For 15 crystals of space group R3m that contain nitrogen, the band gap and density were calculated with rVV10 using VASP, and the results are given in the table.

| crystal | band gap (eV) | density (g/cm³) |
|---|---|---|
| AlGaSbN | 0.0 | 4.888 |
| GaInSbN | 0.0 | 6.229 |
| Au2Bi2PNCl2 | 0.0 | 7.713 |
| HfVN2 | 0.0 | 8.101 |
| Al2GaIn2N5 | 0.6 | 5.346 |
| Ge2SnN4 | 0.3 | 6.412 |
| Al2In2BN5 | 0.6 | 5.056 |
| LiNO3 | 2.3 | 2.100 |
| HfGeN2 | 0.5 | 8.416 |
| BN | 4.1 | 2.285 |
| SiGe4SnN8 | 1.0 | 5.995 |
| Ge2SiN4 | 1.7 | 5.460 |
| HfTiN2 | 0.0 | 7.716 |
| ScAl2In2N5 | 0.9 | 4.820 |
| ZrHfN2 | 0.0 | 8.056 |

The highest density in the table is found for HfGeN2 (8.416 g/cm³), and the lowest density for LiNO3 (2.100 g/cm³). In most cases, the density is lower where the band gap is larger. The tendency does not hold for HfGeN2 and AlGaSbN. With a band gap of 0.5 eV, HfGeN2 exceeds AlGaSbN (0.0 eV), but its density, 8.416 g/cm³, is higher than that of AlGaSbN, 4.888 g/cm³. The 4 crystals that contain hafnium have a mean density of 8.072 g/cm³, compared with 5.119 g/cm³ for the remaining crystals.